This table contains calculated values of the outward shift of the neighbours and maximum shift of a host atom for 9 nitrogen vacancies. The calculations were made with SevenNet-0 in SevenNet.

| crystal | crystal structure | defect | mean outward shift of neighbours (Å) | max. shift of a host atom (Å) |
|---|---|---|---|---|
| AgCNO | R3m | N vacancy, cell of 31 atoms | −1.00 | 1.04 |
| AlIn2N3 | Cm | N vacancy (site 2 of 6), cell of 35 atoms | 0.07 | 0.33 |
| ScAlN2 | R3m | N vacancy (next to 1 Al and 3 Sc), cell of 27 atoms | 0.08 | 0.22 |
| GaN | wurtzite | N vacancy, cell of 35 atoms | −0.15 | 0.17 |
| MgGeN2 | P3m1 | N vacancy (next to 1 Ge and 3 Mg), −2.25% biaxial strain in the (0001) plane, cell of 35 atoms | 0.02 | 0.15 |
| Si2GeN4 | Pm | N vacancy (site 3 of 8), cell of 27 atoms | −0.09 | 0.14 |
| Zr2HfN3 | Cm | N vacancy (site 1 of 6), cell of 35 atoms | 0.00 | 0.08 |
| HfTi2N3 | I4/mmm | N vacancy (next to 1 Hf and 5 Ti), cell of 29 atoms | 0.04 | 0.07 |
| TaNb4N5 | P-6m2 | N vacancy (site 2 of 3), cell of 39 atoms | 0.02 | 0.03 |

The largest outward shift of the neighbours in the table is found for the N vacancy in ScAlN2 (0.08 Å), the smallest for the N vacancy in AgCNO (−1.00 Å). Sorting by the outward shift of the neighbours does not bring the maximum shift of a host atom into any recognisable order.